### Table of lattice parameter b, mean nearest-neighbour distance and density for crystals of space group Pmn2_1

For 11 crystals of space group Pmn2_1 we calculated the lattice parameter b, mean nearest-neighbour distance and density with LDA, using the unnamed plane-wave code, and the results are collected in the following table. We list the mean atomic mass for reference. It is worked out from the formula, not from the calculations.

```
crystal   b (Å)  mean nearest-neighbour distance (Å)  mean atomic mass (u)  density (g/cm³)
Hf3MoN4  5.9704                                2.209                  85.9           13.028
HfWCN    5.7150                                2.171                  97.1           14.872
RuWCN    5.6718                                2.038                  77.7           13.017
TaWCN    5.6636                                2.171                  97.7           15.727
W3MoN4   5.6583                                2.150                  87.9           14.817
NbWCN    5.6571                                2.170                  75.7           12.168
NiPtGe2  5.4603                                2.397                  99.8           11.496
VWCN     5.4411                                2.107                  65.2           11.736
ZrHfC    5.3770                                2.253                  93.9            9.755
NiPtSi2  5.3072                                2.326                  77.5            9.769
CuSiO3   4.3733                                1.646                  27.9            4.021
```

As a rule of thumb for this table, the lattice parameter b is larger in crystals whose density is higher. TaWCN and Hf3MoN4 go against this. Although TaWCN has the higher density of the two, 15.727 g/cm³ against 13.028 g/cm³, its lattice parameter b is smaller, 5.6636 Å against 5.9704 Å. The series VWCN 5.4411 Å, NbWCN 5.6571 Å, TaWCN 5.6636 Å swaps one element for the next one down its group, and each step raises the lattice parameter b.